### Calculated effective electron mass, shear modulus and minimum optical phonon frequency for crystals of space group P2/m

The table below gives the effective electron mass, shear modulus and minimum optical phonon frequency for 6 crystals of space group P2/m. All numbers come from PBE calculations run in GPAW.

| crystal | electron mass (mₑ) | shear modulus (GPa) | min. optical phonon at Γ (cm⁻¹) |
|---|---|---|---|
| K6BrCl5 | 0.44 | 9 | 53.1 |
| Cs5RbCl6 | 0.37 | 8 | 25.0 |
| RuOsAs4 | 0.34 | 113 | 128.9 |
| Cs5RbBr6 | 0.33 | 7 | 25.0 |
| Cs5RbI6 | 0.30 | 5 | 22.2 |
| Si2GeSnO8 | 0.28 | 139 | 148.9 |

The highest minimum optical phonon frequency in the table belongs to Si2GeSnO8 (148.9 cm⁻¹). The lowest minimum optical phonon frequency belongs to Cs5RbI6 (22.2 cm⁻¹). Most crystals with a higher shear modulus also show a higher minimum optical phonon frequency. This does not have to hold for every pair. A mean minimum optical phonon frequency of 24.1 cm⁻¹ is found for the 3 crystals that contain rubidium. The remaining crystals give a mean of 110.3 cm⁻¹.